The table lists the surface energy and mean nearest-neighbour distance of 12 films with (11-20) faces. All values were calculated with PET-MAD-S 1.6 in UPET.

| crystal | crystal structure | film | surface energy (J/m²) | mean nearest-neighbour distance (Å) |
|---|---|---|---|---|
| ThCd2(11-20) | P6/mmm | 15.1 Å | 1.145 | 3.055 |
| Sn2PbS3(11-20) | P-3m1 | 4.1 Å | 0.127 | 2.631 |
| CuAg(11-20) | R-3m | 8.3 Å | 1.245 | 2.585 |
| MgCdTeS(11-20) | P3m1 | 6.5 Å | 0.346 | 2.508 |
| SrCaCu2P2(11-20) | P-3m1 | 8.0 Å | 1.133 | 2.472 |
| Al5As4P(11-20) | R3m | 6.0 Å | 0.905 | 2.404 |
| BeGeAs2(11-20) | R3m | 5.8 Å | 0.879 | 2.270 |
| TiTaAlC(11-20) | R3m | 7.7 Å | 2.821 | 2.256 |
| Si2Ge2SnC(11-20) | P3m1 | 3.8 Å | 1.019 | 2.116 |
| GaInAsN(11-20) | P3m1 | 7.5 Å | 0.551 | 2.068 |
| CoPtSeO(11-20) | R3m | 4.6 Å | 0.941 | 1.999 |
| NbVN2(11-20) | P3m1 | 9.3 Å | 1.634 | 1.904 |

There is no clear trend between the surface energy and the mean nearest-neighbour distance among these crystals. Of all crystals here, ThCd2(11-20) has the largest mean nearest-neighbour distance, with 3.055 Å. At the other end is NbVN2(11-20), with 1.904 Å.